**Volume per atom and density of crystals that contain calcium**

I ran 16 crystals that contain calcium through SevenNet at the SevenNet-l3i5 level. The table gives their volume per atom and density. The mean atomic mass only depends on the formula. It isn't one of the calculated values.

\begin{tabular}{lrrr}
\hline
crystal & mean atomic mass (u) & volume per atom (Å³) & density (g/cm³) \\
\hline
CaHF (P4/nmm) & 20.03 & 13.724 & 2.4 \\
CaGeH2O4 (I-42d) & 22.34 & 10.541 & 3.5 \\
Ca2Mg2OF6 (Pmmn) & 23.52 & 12.912 & 3.0 \\
CaTiO3 (I4/mcm) & 27.19 & 11.507 & 3.9 \\
Ca3AsPO8 (R3m) & 27.24 & 12.493 & 3.6 \\
CaSnB2O6 (R-3) & 27.64 & 11.427 & 4.0 \\
BaCa3Nb2Al2O12 (I4mm) & 34.47 & 12.342 & 4.6 \\
CaZn3O4 (P-43m) & 37.53 & 13.601 & 4.6 \\
CaSnF4 (R-3m) & 39.13 & 15.471 & 4.2 \\
SrCaNb2O6 (P4/mmm) & 40.95 & 13.477 & 5.0 \\
CaZnCdO3 (P3m1) & 44.31 & 15.778 & 4.7 \\
Ca3SbN (Pm-3m) & 51.20 & 23.165 & 3.7 \\
CaHfO3 (cubic perovskite) & 53.31 & 13.826 & 6.4 \\
Ba2CaZr2HfO9 (Amm2) & 54.64 & 14.948 & 6.1 \\
CaMg2CdSe4 (Cm) & 64.62 & 29.746 & 3.6 \\
CaPb2O5 (C2/c) & 66.81 & 16.156 & 6.9 \\
\hline
\end{tabular}

For density, CaPb2O5 is at the top with 6.9 g/cm³. CaHF is at the bottom with 2.4 g/cm³. Crystals with a higher mean atomic mass mostly have a higher density as well. It's a tendency, not a rule. It doesn't hold for every pair. CaMg2CdSe4 has a mean atomic mass of 64.62 u and BaCa3Nb2Al2O12 one of 34.47 u. Still, the density of CaMg2CdSe4 (3.6 g/cm³) is lower than that of BaCa3Nb2Al2O12 (4.6 g/cm³). The atoms of CaMg2CdSe4 are heavier, but CaMg2CdSe4 is still less dense than BaCa3Nb2Al2O12. Each atom takes more room, 29.746 Å³ against 12.342 Å³. That explains it. Likewise for Ca3SbN and CaZn3O4. For Ca3SbN the mean atomic mass is 51.20 u, for CaZn3O4 it is 37.53 u. So Ca3SbN has the higher mean atomic mass. But the density of Ca3SbN (3.7 g/cm³) is lower than that of CaZn3O4 (4.6 g/cm³). Volume per atom explains why Ca3SbN is the less dense one. It is 23.165 Å³ for Ca3SbN and 13.601 Å³ for CaZn3O4. This outweighs the heavier atoms of Ca3SbN.